# Calculated band gap and volume per atom, crystals that contain germanium

The following table holds band gap and volume per atom of 8 crystals that contain germanium, as computed with r2SCAN in VASP 6.6.1. We take the mean atomic mass from the formula, not from the calculations.

| crystal | mean atomic mass (u) | band gap (eV) | volume per atom (Å³) |
|---|---|---|---|
| Si2Ge5Sn3 (R3m) | 77.5 | 0.00 | 25.79 |
| CdCu2GeS4 (I-4) | 55.0 | 0.80 | 19.87 |
| Ge3SnTe2Se2 (Pmmm) | 93.7 | 0.00 | 25.79 |
| CaGaGeH (P3m1) | 45.9 | 0.72 | 17.49 |
| ZrHfSi2Ge2 (C2) | 78.5 | 0.00 | 17.01 |
| W2SiGeO8 (Imm2) | 49.7 | 0.58 | 9.90 |
| ZrGeO4 (Pmmm) | 38.0 | 1.63 | 11.28 |
| ZrHf2GeO8 (I-42m) | 54.1 | 4.83 | 10.83 |

The mean atomic mass hardly separates CdCu2GeS4 (55.0 u) from ZrHf2GeO8 (54.1 u). The band gap does, with 0.80 eV against 4.83 eV. We see a general tendency for a higher mean atomic mass to go with a smaller band gap. CdCu2GeS4 and W2SiGeO8 do not fit the tendency. With the higher mean atomic mass (55.0 u against 49.7 u), CdCu2GeS4 still has the larger band gap (0.80 eV against 0.58 eV). The comparison of ZrHf2GeO8 with CaGaGeH yields a further exception. Here ZrHf2GeO8 shows the higher mean atomic mass, 54.1 u against 45.9 u for CaGaGeH, and still its band gap is larger, namely 4.83 eV rather than 0.72 eV.